### Computed density and volume per atom of selected crystals that contain antimony

Calculations with PBE in VASP supplied the density and volume per atom shown below for 9 crystals that contain antimony. The mean atomic mass is not a calculated result but follows directly from the formula.

| crystal | structure | density (g/cm³) | mean atomic mass (u) | volume per atom (Å³) |
|---|---|---|---|---|
| Sb5Se | P-62m | 7.2 | 114.63 | 26.6 |
| In5Sb2As3 | Pm | 6.6 | 104.24 | 26.2 |
| La2SbAs3 | P-6m2 | 6.6 | 104.06 | 26.1 |
| GaIn3Sb2N2 | P3m1 | 6.9 | 85.71 | 20.7 |
| ScAl2Sb2As | P-3m1 | 5.3 | 69.56 | 21.6 |
| CaB3Sb3 | Pm-3m | 5.3 | 62.54 | 19.5 |
| B3Sb2As | Imm2 | 5.8 | 58.48 | 16.9 |
| SbS3 | Fm-3m | 4.8 | 54.48 | 18.8 |
| B2SbP3 | P6mm | 4.3 | 39.38 | 15.4 |

On the whole, the mean atomic mass is higher where the density is higher. Compared with In5Sb2As3, GaIn3Sb2N2 has the higher density (6.9 g/cm³ against 6.6 g/cm³) and yet the lower mean atomic mass (85.71 u against 104.24 u). Density equals mean atomic mass divided by volume per atom. For In5Sb2As3 the volume per atom is 26.2 Å³, against 20.7 Å³ for GaIn3Sb2N2, and this is enough to make In5Sb2As3 the less dense crystal even though its atoms are heavier. Crystals that contain boron, 3 in number, show a mean density of 5.1 g/cm³, compared with 6.2 g/cm³ for the rest. No crystal in the table exceeds the density of Sb5Se, which is 7.2 g/cm³, and none falls below that of B2SbP3, which is 4.3 g/cm³.